## Table of density and volume per atom for crystals of space group Pm-3m

For this exercise we computed the density and volume per atom of 14 crystals of space group Pm-3m with MACE-MPA-0, using MACE, and collected the results in the following table. The column with the mean atomic mass is derived from the formula and does not come from the calculations.

```
crystal   density (g/cm³)  volume per atom (Å³)  mean atomic mass (u)
MgSn3Se4            5.514                26.210                  87.0
Zr3SnO8             6.300                11.430                  43.4
BaSr3O4             5.143                18.735                  58.0
Si3GeC4             4.633                 9.181                  25.6
Ba3GeSe4            4.861                34.179                 100.1
Cr3CuN              7.296                10.630                  46.7
TiCo3N              7.572                10.469                  47.7
LuRh3C             11.699                14.071                  99.1
ZnPb3Se4            7.508                27.726                 125.4
S                   3.077                17.300                  32.1
Fe13Sn3             8.465                13.268                  67.6
Dy3AlN              8.035                21.843                 105.7
Li8S3O              1.700                13.647                  14.0
Ba3SnS4             4.315                31.694                  82.4
```

As a rule, though not without exceptions, the crystals whose volume per atom is larger are also those whose mean atomic mass is higher. Contrary to this tendency, Li8S3O has a larger volume per atom than TiCo3N (13.647 Å³ against 10.469 Å³), while its mean atomic mass is lower (14.0 u against 47.7 u). The 3 crystals that contain selenium have a mean volume per atom of 29.372 Å³, while the others average 15.661 Å³. Of all the crystals here, Ba3GeSe4 has the largest volume per atom (34.179 Å³), while Si3GeC4 has the smallest (9.181 Å³).